**Crystals of space group Pmma that contain silicon: density of states near the Fermi level, formation energy and volume per atom**

For 7 crystals of space group Pmma that contain silicon I have put together the density of states near the Fermi level, formation energy and volume per atom below. None of these numbers are measured. They come from PBE calculations run in GPAW. The mean atomic mass is fixed by the formula, so it is not something the calculations produced.

\begin{tabular}{lrrrr}
\hline
crystal & mean atomic mass (u) & DOS within 0.2 eV of the Fermi level (states/eV per atom) & formation energy (eV/atom) & volume per atom (Å³) \\
\hline
SiSn & 73.40 & 0.1 & 0.16 & 27.624 \\
Si3Sn & 50.74 & 0.1 & 0.12 & 23.758 \\
PtSi & 111.58 & 0.4 & -0.21 & 14.880 \\
Pt2SiGe & 122.72 & 0.2 & -0.46 & 15.641 \\
HfNiSi2 & 73.34 & 0.4 & -0.48 & 15.243 \\
HfIrSi2 & 106.72 & 0.5 & -0.52 & 16.056 \\
HfPtSi2 & 107.44 & 0.5 & -0.59 & 16.457 \\
\hline
\end{tabular}

On the whole, the density of states near the Fermi level goes down as the formation energy goes up: where the formation energy is higher, the density of states near the Fermi level is mostly lower. Compare PtSi with Pt2SiGe: the formation energy is -0.21 eV/atom for PtSi and -0.46 eV/atom for Pt2SiGe, so PtSi has the higher formation energy. Even so, its density of states near the Fermi level of 0.4 states/eV per atom is higher than the 0.2 states/eV per atom of Pt2SiGe. SiSn has the highest formation energy in the table, at 0.16 eV/atom. The lowest formation energy belongs to HfPtSi2, at -0.59 eV/atom. The 3 crystals that contain hafnium have a mean formation energy of -0.53 eV/atom, the others one of -0.10 eV/atom.